### Crystals that contain iron compared by formation energy, density and volume per atom

For 9 crystals that contain iron, the table gives formation energy, density and volume per atom. The values come from PET-OMat-S calculations that I run in UPET 0.3.1. Unlike the other columns, the mean atomic mass follows directly from the formula.

| crystal | structure | formation energy (eV/atom) | density (g/cm³) | volume per atom (Å³) | mean atomic mass (u) |
|---|---|---|---|---|---|
| FeCoPdPt | Pmmm | -0.1127 | 12.683 | 13.626 | 104.1 |
| FePd3 | C2/m | -0.0788 | 11.097 | 14.032 | 93.8 |
| AlFe2W | Heusler | -0.2203 | 10.714 | 12.496 | 80.6 |
| Mn2Fe5Pt | Amm2 | 0.0421 | 10.079 | 12.030 | 73.0 |
| MnFeBi | P-62m | 0.5722 | 9.887 | 17.901 | 106.6 |
| MnFe4Co | Pm | 0.0286 | 8.248 | 11.317 | 56.2 |
| Fe2SiGe3 | Fmm2 | -0.0830 | 7.067 | 14.008 | 59.6 |
| Fe4Si3Ge | R3 | -0.3841 | 6.941 | 11.372 | 47.5 |
| TiFeB2 | Pmn2_1 | -0.6302 | 5.668 | 9.179 | 31.3 |

Of all the crystals here, MnFeBi comes out with the largest volume per atom (17.901 Å³), while TiFeB2 has the smallest (9.179 Å³). As a rule, though not a strict one, a crystal with a higher mean atomic mass also has a larger volume per atom. AlFe2W and Fe2SiGe3 go against this: AlFe2W has the higher mean atomic mass (80.6 u against 59.6 u), yet its volume per atom is smaller, 12.496 Å³ against 14.008 Å³.